On the net spin moment per atom and band gap on the k-point mesh of crystals that contain oxygen

For 12 crystals that contain oxygen, the net spin moment per atom and band gap on the k-point mesh were calculated with r2SCAN using VASP 6.6.1, and the results are gathered in the following table. Before these calculations were carried out, the crystal structures had been relaxed with a different method, PBE+U. Gaps under 0.1 eV are given as zero. Whereas the other quantities were calculated, the mean atomic mass is obtained directly from the formula of each crystal.

```
crystal       structure  net moment per atom (μB)  gap on the k-point mesh (eV)  mean atomic mass (u)
Mn3Tl2BiO8         R-3m                       0.0                          0.00                  65.0
La2TiCrO7        Cmc2_1                       0.2                          0.14                  44.5
YV2BiO8           I-4m2                       0.0                          2.96                  44.0
Zn2CoSb2O8         C2/c                       0.2                          0.00                  43.2
YCr2SbO6           C2/c                       0.0                          1.23                  41.1
Li4Co3Sn5O16         Cm                       0.1                          0.00                  37.6
SrCrGe2O7          Cmcm                       0.2                          0.00                  36.1
Mn2SeO6        P4_2/mnm                       0.9                          0.11                  31.6
Na4Cr3NiO8         P2/m                       0.6                          0.00                  27.2
FeSiO3             C2/c                       0.8                          0.86                  26.4
Mn2BO4           P2_1/c                       1.3                          0.42                  26.4
CaCoBO4            Ccc2                       0.0                          0.58                  24.8
```

In this table, the net spin moment per atom and the band gap on the k-point mesh do not appear to be related in any clear way.